This table gives the band gaps of 6 crystals of space group P2_1/c as calculated with optB88-vdW in VASP. All calculations start from structures that were relaxed earlier with PBE. Unlike the other columns, the mean atomic mass needs no calculation. It is fixed by the chemical formula.

```
crystal  mean atomic mass (u)  band gap (eV)
AgP2                       57            0.6
MgSiO3                     20            4.7
ZrO2                       41            3.7
Pd2SiGe                    78            0.0
TaNO                       70            1.9
WO2                        72            0.0
```

As a rule, where the band gap is larger, the mean atomic mass is lower. The band gap of TaNO is larger than that of AgP2, 1.9 eV compared with 0.6 eV, and still its mean atomic mass is higher: 70 u for TaNO, 57 u for AgP2.